For 8 point defects in crystals that contain tantalum, the distance to the site's neighbours and change in volume per atom given below were obtained from PBEsol calculations performed with ABINIT.

```
crystal	crystal structure	defect	mean distance to neighbours (Å)	change in volume (%)
TaNbN2	P-6m2	25% V	2.15	-2.21
Hf2Ta3C5	I4/mmm	20% O	2.28	0.14
TaCu3S4	P-43m	25% Cl	2.80	0.87
Ta3NbC2	P2/m	25% B	2.22	1.24
Ta	bcc	12.5% Zr	2.86	2.33
Ta2O5	Pmmn	25% Hf	2.06	2.57
RbLiTa2O6	Pmm2	16.7% F	2.25	3.00
TaSiC2	P3m1	25% As	2.36	15.65
```

The distance to the site's neighbours is largest for Ta with 12.5% Zr (2.86 Å) and smallest for Ta2O5 with 25% Hf (2.06 Å). A comparison of the distance to the site's neighbours with the change in volume per atom reveals no clear trend for the crystals listed.